# Crystals that contain strontium: densities of states near the Fermi level

The values of densities of states near the Fermi level in this table are calculated, not measured. They come from PBE runs in GPAW for 14 crystals that contain strontium. Mean atomic masses are taken from the formulas.

```
crystal              mean atomic mass (u)  DOS within 0.2 eV of the Fermi level (states/eV per atom)
SrHfP6 (Cm)                            56                                                       0.28
NaSr2CBr (P4mm)                        58                                                       0.31
SrCu2Sb2 (P4/nmm)                      92                                                       0.33
BaSrAl7Ge (P4mm)                       49                                                       0.35
SrAg2 (Imma)                          101                                                       0.36
Sr2CuI2Cl4 (I4/mmm)                    70                                                       0.37
Sr2Pd3PtAs4 (Cm)                       99                                                       0.44
SrGeSn (P-6m2)                         93                                                       0.45
Sr2RuS2O2 (Imm2)                       53                                                       0.45
SrHfTi2O6 (P4/mmm)                     46                                                       0.48
SrSc2NbO6 (R32)                        37                                                       0.48
Sr2AlIn2Pb (P3m1)                     107                                                       0.54
SrHfRu2Si2 (P4mm)                      87                                                       0.68
SrTiGa2Pt2 (Imm2)                     111                                                       0.69
```

SrTiGa2Pt2 has the highest density of states near the Fermi level in the table, at 0.69 states/eV per atom. SrHfP6 has the lowest, at 0.28 states/eV per atom. These data show no clear trend of density of states near the Fermi level with mean atomic mass.